Below are 10 crystals that contain arsenic. For each, the table gives formation energy and band gap, calculated with AM05 in Quantum ESPRESSO.

```
crystal	structure	formation energy (eV/atom)	band gap (eV)
TaMoAsC	P3m1	-0.2115	0.0
ZnAuAs	half-Heusler	0.1075	0.0
Ca2AsI	P3m1	-1.3659	1.9
Al4As3P	R3m	-0.4229	1.3
In4SbAsP2	P-42m	-0.1496	0.0
Zn3SbAs	Pm-3m	0.4408	0.0
AlGaIn2AsP3	Amm2	-0.2980	0.7
In3AsP2	I-4m2	-0.2080	0.2
NaZnAs	half-Heusler	-0.2095	0.0
Al4As3P	P3m1	-0.4191	1.6
```

Formation energy and band gap tend to move in opposite directions. Where the formation energy is higher, the band gap is mostly smaller. Not every crystal fits. In3AsP2 has a higher formation energy than TaMoAsC (−0.2080 eV/atom against −0.2115 eV/atom), but a larger band gap (0.2 eV against 0.0 eV). Of the crystals listed, 3 contain aluminium. On average their band gap is 1.2 eV, against 0.3 eV for the rest.